The table below lists the calculated maximum atomic spin moment, mean nearest-neighbour distance and density of 11 crystals that contain cobalt. All values were obtained with PBEsol in VASP.

| crystal | max. spin moment of an atom (μB) | mean nearest-neighbour distance (Å) | density (g/cm³) |
|---|---|---|---|
| Fe2CoPt5 (P4/mmm) | 3.1 | 2.667 | 17.244 |
| CoNi6Pt (P4/mmm) | 1.8 | 2.455 | 11.394 |
| Co7Ag2Sn3 (P3m1) | 1.6 | 2.504 | 9.833 |
| Co5Ni2Cu (P3m1) | 1.7 | 2.426 | 9.410 |
| Co3Cu (I4/mmm) | 1.7 | 2.468 | 9.389 |
| Fe3CoNi7Pd (Pmm2) | 2.9 | 2.456 | 9.359 |
| TiNb2Co8Mo (P3m1) | 0.6 | 2.437 | 9.303 |
| In2Fe4Co (R-3m) | 2.4 | 2.452 | 9.088 |
| Ti4V4Mn4FeCo3 (I4mm) | 0.5 | 2.473 | 7.345 |
| MnFeCo6Si8 (R3) | 0.5 | 2.284 | 6.693 |
| Li2MnCoO4 (I-4m2) | 3.1 | 1.923 | 4.928 |

The data give no clear sign that the maximum atomic spin moment depends on the density in this set. The density of Co3Cu (9.389 g/cm³) is close to that of TiNb2Co8Mo (9.303 g/cm³), whereas their maximum atomic spin moment is clearly different (1.7 μB and 0.6 μB).

Some of these crystals exist only on paper, and calculations of this kind cannot show whether all of them can be made.